## Crystals of space group Cmmm, calculated densities of states near the Fermi level

The table lists the densities of states near the Fermi level of 10 crystals of space group Cmmm, calculated with PBE in Elk. The crystal structures were relaxed beforehand with PBEsol. No calculation lies behind the mean atomic mass. The formula fixes it.

| crystal | mean atomic mass (u) | DOS within 0.2 eV of the Fermi level (states/eV per atom) |
|---|---|---|
| ZrTa | 136 | 1.646 |
| CuIr | 128 | 1.054 |
| Cr3Mo | 63 | 0.746 |
| NbMo | 94 | 0.612 |
| AlIn | 71 | 0.465 |
| ZrSi | 60 | 0.456 |
| In3Pb | 138 | 0.424 |
| AlSi | 28 | 0.414 |
| AlCu | 45 | 0.259 |
| YMg2B6 | 22 | 0.187 |

Crystals with a higher mean atomic mass mostly have a higher density of states near the Fermi level as well. An exception: In3Pb, with mean atomic mass 138 u, has a density of states near the Fermi level of 0.424 states/eV per atom, while Cr3Mo, with mean atomic mass 63 u, has 0.746 states/eV per atom. So In3Pb has the higher mean atomic mass, but its density of states near the Fermi level is lower. Nearly equal mean atomic mass does not mean nearly equal density of states near the Fermi level. For ZrTa and In3Pb the mean atomic mass is 136 u and 138 u, the density of states near the Fermi level 1.646 states/eV per atom and 0.424 states/eV per atom.